This table gives the density of states near the Fermi level and change in volume per atom of 6 point defects in crystals that contain yttrium as calculated with PBEsol in the unnamed code.

<table>
<tr><th>crystal</th><th>crystal structure</th><th>defect</th><th>DOS within 0.4 eV of the Fermi level (states/eV per atom)</th><th>change in volume (%)</th></tr>
<tr><td>YC2</td><td>I4/mmm</td><td>Lu-doped, cell of 24 atoms</td><td>0.25</td><td>-1.1</td></tr>
<tr><td>Y3SnC</td><td>Pm-3m</td><td>Cd-doped, cell of 40 atoms</td><td>0.39</td><td>0.3</td></tr>
<tr><td>YRh2Ge2</td><td>I4/mmm</td><td>10% Si</td><td>0.47</td><td>-0.6</td></tr>
<tr><td>CaYMg4</td><td>F-43m</td><td>Cd-doped, cell of 24 atoms</td><td>0.79</td><td>-1.1</td></tr>
<tr><td>YMgCu</td><td>P-62m</td><td>5.56% Lu</td><td>0.85</td><td>-0.3</td></tr>
<tr><td>GdY5</td><td>Amm2</td><td>16.7% Sc</td><td>1.72</td><td>-0.6</td></tr>
</table>

Of all crystals in the table, GdY5 with 16.7% Sc has the highest density of states near the Fermi level, at 1.72 states/eV per atom, and Lu-doped YC2 the lowest, at 0.25 states/eV per atom. For this set of crystals, knowing the change in volume per atom says little about the density of states near the Fermi level.